Calculations with r2SCAN, carried out in VASP, provide the volume per atom, density and minimum direct gap of the 19 crystals that contain gallium listed below. The values of mean atomic mass were taken from the formulas and are not outputs of the calculations.

| crystal | volume per atom (Å³) | mean atomic mass (u) | density (g/cm³) | minimum direct gap (eV) |
|---|---|---|---|---|
| Lu2AlGaO6 (Cm) | 11.743 | 54.26 | 7.673 | 3.877 |
| GaAgO2 (P6_3/mmc) | 12.011 | 52.40 | 7.244 | 2.304 |
| ScGa2InN4 (P2/m) | 10.744 | 44.41 | 6.863 | 1.373 |
| GaIn3N4 (P-4m2) | 14.509 | 58.78 | 6.727 | 0.195 |
| Ga4N3F3 (Cm) | 11.148 | 37.79 | 5.629 | 1.192 |
| AlGaIn2Sb4 (Amm2) | 32.076 | 101.67 | 5.263 | 0.230 |
| AlGa2N3 (Imm2) | 11.081 | 34.74 | 5.206 | 2.960 |
| Ga4SbAs5 (I-4) | 24.892 | 77.53 | 5.172 | 0.683 |
| Ga5As4P (Cm) | 22.215 | 67.93 | 5.077 | 1.189 |
| AlGa2InAs4 (P-4m2) | 24.144 | 72.62 | 4.994 | 0.871 |
| Ga2PN (P-4m2) | 15.481 | 46.11 | 4.946 | 0.928 |
| GaAlN2 (Pmc2_1) | 10.911 | 31.18 | 4.745 | 3.558 |
| Ga2TeSeS (Cc) | 27.520 | 75.62 | 4.563 | 2.337 |
| Ga4AsP3 (Pm) | 20.823 | 55.84 | 4.453 | 1.485 |
| Ga3In2P5 (R3m) | 22.389 | 59.37 | 4.403 | 1.205 |
| AlGaB2N4 (Cm) | 8.303 | 21.79 | 4.359 | 4.481 |
| Al4GaInAs6 (C222) | 23.685 | 61.83 | 4.335 | 1.715 |
| Al3Ga4P3N4 (Cm) | 14.405 | 36.34 | 4.189 | 0.760 |
| Al4GaAs3P2 (I-4m2) | 21.843 | 46.44 | 3.530 | 1.875 |

A tendency is apparent: where the volume per atom is larger, the mean atomic mass is usually higher as well. One exception is Ga2PN, compared with Lu2AlGaO6. Although the volume per atom of Ga2PN is larger (15.481 Å³ against 11.743 Å³), its mean atomic mass (46.11 u) is lower than that of Lu2AlGaO6 (54.26 u). A mean volume per atom of 12.073 Å³ is obtained for the 8 crystals that contain nitrogen, against 22.122 Å³ for all others.